### Mean nearest-neighbour distance, band gap and lattice parameter c in crystals of space group C2/c that contain boron

For 6 crystals of space group C2/c that contain boron, we calculated the mean nearest-neighbour distance, band gap and lattice parameter c with PBEsol, using Quantum ESPRESSO. The results are collected in the table that follows. The mean atomic mass was not computed in the calculations but derived from the formula.

| crystal | mean atomic mass (u) | mean nearest-neighbour distance (Å) | band gap (eV) | c (Å) |
|---|---|---|---|---|
| NaMgBO3 | 17.7 | 1.685 | 3.69 | 5.5217 |
| NaCaBO3 | 20.3 | 1.734 | 3.10 | 6.2002 |
| NaZnBO3 | 24.5 | 1.685 | 3.00 | 5.5962 |
| Na3BS3 | 25.1 | 2.244 | 2.47 | 8.3077 |
| NaCdBO3 | 32.4 | 1.729 | 2.03 | 6.1791 |
| Co4B3 | 38.3 | 1.947 | 0.00 | 7.5739 |

The lattice parameter c ranges from 5.5217 Å for NaMgBO3 up to 8.3077 Å for Na3BS3. There is a general tendency in the table for a larger mean nearest-neighbour distance to go along with a larger lattice parameter c.

The band gaps that PBEsol produces are typically somewhat smaller than measured values.